This table collects the linear thermal expansion coefficient at 300 K, Grüneisen parameter, longitudinal speed of sound and maximum zone-centre phonon frequency without LO shift of 9 crystals of space group Pmma. Each value was calculated in VASP 6.6.1 with PBEsol.

| crystal | linear thermal expansion at 300 K (×10⁻⁶/K) | Grüneisen parameter at 300 K | longitudinal speed of sound (km/s) | max. phonon at Γ, no LO shift (cm⁻¹) |
|---|---|---|---|---|
| PtRe | 6.4 | 2.5 | 5.06 | 185.40 |
| TaPt | 7.4 | 2.3 | 4.70 | 180.92 |
| NbPt | 7.6 | 2.3 | 5.27 | 214.42 |
| PtW | 6.1 | 2.3 | 5.13 | 186.92 |
| PtMo | 6.5 | 2.2 | 5.64 | 227.83 |
| VPt | 8.0 | 2.2 | 5.47 | 266.47 |
| IrW | 5.5 | 2.2 | 5.50 | 189.69 |
| IrMo | 5.8 | 2.2 | 6.04 | 227.18 |
| SiGe | 4.0 | 0.6 | 6.32 | 479.86 |

The longitudinal speed of sound and the maximum zone-centre phonon frequency without LO shift tend to rise together: where the longitudinal speed of sound is higher, the maximum zone-centre phonon frequency without LO shift is mostly higher too. One counterexample is IrMo, whose longitudinal speed of sound of 6.04 km/s is higher than that of VPt (5.47 km/s). Its maximum zone-centre phonon frequency without LO shift of 227.18 cm⁻¹ is nevertheless lower than the 266.47 cm⁻¹ found for VPt.